Formation energy, density and mean nearest-neighbour distance of crystals of three elements

The following 15 crystals of three elements are listed with their formation energy, density and mean nearest-neighbour distance, as calculated in SevenNet 0.13.0 with SevenNet-0. Mean atomic masses are taken from the formulas, not from the calculations.

```
crystal,mean atomic mass (u),formation energy (eV/atom),density (g/cm³),mean nearest-neighbour distance (Å)
CaMg3Se4 (Pm-3m),54,-1.3846,3.96,2.822
CoNiTe2 (P-3m1),93,-0.1663,8.56,2.614
MgCo2Si (Heusler),43,-0.3266,6.07,2.473
KNbO3 (C2/m),36,-2.3980,3.66,2.129
YMnSi (P4/nmm),57,-0.6050,5.17,2.596
Ba2SO (P4/mmm),81,-2.1674,4.75,3.034
MgZnCl4 (Cmmm),39,-1.4923,2.87,2.449
Cd3HgTe4 (R3m),131,-0.4101,5.95,2.870
MgNiTe4 (P2_1/c),99,-0.3590,6.46,2.685
LiIr6P4 (P-6m2),117,-0.5012,13.50,2.396
Ga3Sb2As (P3m1),88,-0.1893,5.24,2.582
Y3Al2N5 (Immm),39,-1.2839,5.17,2.215
Si3CO8 (C2),19,-2.3246,2.50,1.529
Ta2NbN3 (P-6),83,-0.9524,11.80,2.093
TiCrC (P3m1),37,-0.4513,5.38,2.029
```

Formation energy ranges from −2.3980 eV/atom for KNbO3 to −0.1663 eV/atom for CoNiTe2. Crystals with a higher formation energy mostly have a higher density as well.

Against the tendency: formation energy −0.1893 eV/atom for Ga3Sb2As and −0.9524 eV/atom for Ta2NbN3, density 5.24 g/cm³ and 11.80 g/cm³. The density of Ga3Sb2As is thus lower despite its higher formation energy. The same departure occurs for MgCo2Si relative to LiIr6P4: with formation energy at −0.3266 eV/atom against −0.5012 eV/atom, the density of MgCo2Si is lower, at 6.07 g/cm³ against 13.50 g/cm³.